### Sheets that contain sulfur: band gap and in-plane Young's modulus

Here we give calculated band gap and in-plane Young's modulus for 7 sheets that contain sulfur. All values come from PBE runs in CP2K.

| crystal | band gap (eV) | in-plane Young's modulus (N/m) |
|---|---|---|
| Ta2SiS2 | 0.000 | 117 |
| NbS2 | 0.000 | 88 |
| Hf3Se2S4 | 1.117 | 80 |
| AlGaSeS | 2.185 | 71 |
| CrS2 | 0.000 | 61 |
| ZrSnS4 | 0.189 | 58 |
| SnTeS | 0.000 | 21 |

Of all entries, Ta2SiS2 has the highest in-plane Young's modulus, at 117 N/m, and SnTeS the lowest, at 21 N/m. No clear link between in-plane Young's modulus and band gap appears in these data.